Let's start with the table. It holds the elastic constant C44, minimum optical phonon frequency and formation energy of 10 crystals of space group P-6m2, all computed with PET-MAD-S 1.6 in UPET.

```
crystal    C44 (GPa)  min. optical phonon at Γ (cm⁻¹)  formation energy (eV/atom)
NaSr2AsI2        4.7                             33.9                     −1.6131
La2BrNF2         9.3                           −189.7                     −3.0675
Ti2P4Te         10.9                           −212.5                     −0.0069
Mg2IBr3         14.2                             29.1                     −1.4731
Ba2Ag2SeC       17.1                             26.4                     −0.1778
InCuPd2         57.2                            133.3                     −0.0984
TiRuWC          64.6                             46.6                     −0.4150
Rh9Mo           84.1                             39.5                     −0.0186
Ti4InSnC2       91.1                             64.5                     −0.8325
HfMo5N6        136.5                             65.7                     −0.5409
```

Of all the crystals here, HfMo5N6 has the highest elastic constant C44, at 136.5 GPa, and NaSr2AsI2 has the lowest, at 4.7 GPa. If you sort by minimum optical phonon frequency, the elastic constant C44 tends to climb along with it. It is a tendency, not a strict rule. Not every pair fits. For NaSr2AsI2 the minimum optical phonon frequency is 33.9 cm⁻¹ and for Ti2P4Te it is −212.5 cm⁻¹, so NaSr2AsI2 is ahead there. Its elastic constant C44, however, is lower: 4.7 GPa for NaSr2AsI2, 10.9 GPa for Ti2P4Te. Look at the signs first. Imaginary phonon frequencies get printed as negative numbers, so a minus sign in this table means the crystal isn't stable in this arrangement.